For 13 crystals of space group P4/mmm that contain oxygen, the density, formation energy and volume per atom come from calculations with MACE-MPA-0 in MACE 0.3.16. The table collects them. The calculations do not give the mean atomic mass. It is derived from the formula of each crystal.

| crystal | density (g/cm³) | formation energy (eV/atom) | volume per atom (Å³) | mean atomic mass (u) |
|---|---|---|---|---|
| NaLaPb2O6 | 7.3 | -1.688 | 15.327 | 67.2 |
| ScPb2BiO6 | 8.5 | -1.713 | 14.917 | 76.4 |
| Ti2AlAuO6 | 6.2 | -1.954 | 11.146 | 41.6 |
| LaBi2BrO4 | 7.6 | -2.128 | 19.022 | 87.6 |
| TiNbSn2O6 | 5.9 | -2.157 | 13.257 | 47.4 |
| La2ZrPbO6 | 7.1 | -2.481 | 15.732 | 67.2 |
| Ca2TaRuO6 | 6.0 | -2.501 | 12.768 | 45.8 |
| HfSnO4 | 9.1 | -2.609 | 11.030 | 60.2 |
| Sr4TiNb2PbO12 | 5.6 | -2.739 | 14.529 | 49.2 |
| SrZrTi2O6 | 5.2 | -2.928 | 11.823 | 37.1 |
| Sr3Hf2SnO9 | 6.9 | -3.131 | 14.066 | 58.8 |
| ZrTiO4 | 5.4 | -3.149 | 10.469 | 33.8 |
| BaCaTi2O6 | 4.9 | -3.227 | 12.424 | 36.9 |

The formation energy ranges from -3.227 eV/atom for BaCaTi2O6 to -1.688 eV/atom for NaLaPb2O6. Crystals with a higher formation energy mostly have a higher density as well. Ti2AlAuO6 and HfSnO4 break the tendency. With -1.954 eV/atom, Ti2AlAuO6 has a higher formation energy than HfSnO4, which has -2.609 eV/atom. Yet the density of Ti2AlAuO6, 6.2 g/cm³, is lower than that of HfSnO4, 9.1 g/cm³. TiNbSn2O6 and Sr3Hf2SnO9 form one more exception. The formation energy is higher for TiNbSn2O6 (-2.157 eV/atom) than for Sr3Hf2SnO9 (-3.131 eV/atom). The density, however, is lower for TiNbSn2O6. It is 5.9 g/cm³, compared with 6.9 g/cm³ for Sr3Hf2SnO9.